## The formation energy, volume per atom, density and density of states near the Fermi level of crystals of two elements

The values in the table were not taken from experiment but calculated with WC in GPAW 26.7.0: they gave the formation energy, volume per atom, density and density of states near the Fermi level of 12 crystals of two elements.

\begin{tabular}{lrrrr}
\hline
crystal & formation energy (eV/atom) & volume per atom (Å³) & density (g/cm³) & DOS within 0.2 eV of the Fermi level (states/eV per atom) \\
\hline
VH (rock salt) & -0.2288 & 7.50 & 5.8 & 0.8 \\
Pt7Sn (Fm-3m) & -0.1952 & 15.69 & 19.6 & 1.1 \\
AuSn (R-3m) & -0.1729 & 22.49 & 11.7 & 0.4 \\
Na3Hg (Fm-3m) & -0.1351 & 27.73 & 4.0 & 0.4 \\
Ta3Al (Pm-3n) & -0.1068 & 17.20 & 13.8 & 1.4 \\
Al2Cu (I4/mmm) & -0.1023 & 14.36 & 4.5 & 0.3 \\
AuSn (Cmmm) & -0.0697 & 21.35 & 12.3 & 0.4 \\
AgPt (P4/mmm) & 0.0505 & 15.86 & 15.9 & 0.7 \\
AuSi (NiAs type) & 0.1019 & 17.95 & 10.4 & 0.4 \\
MnRu (CsCl type) & 0.1098 & 12.97 & 10.0 & 0.6 \\
Li3La (Fm-3m) & 0.2291 & 25.68 & 2.6 & 1.2 \\
GeC (Cm) & 0.7625 & 12.35 & 5.7 & 0.2 \\
\hline
\end{tabular}

- Sorting the crystals by volume per atom left their density values in no recognisable order.
- Density follows from two quantities: the mean atomic mass and the volume per atom. Dividing the first, in u, by the second, in Å³, and multiplying by 1.6605 gives the density in g/cm³.
- The volume per atom was largest for Na3Hg and smallest for VH, with values of 27.73 Å³ and 7.50 Å³.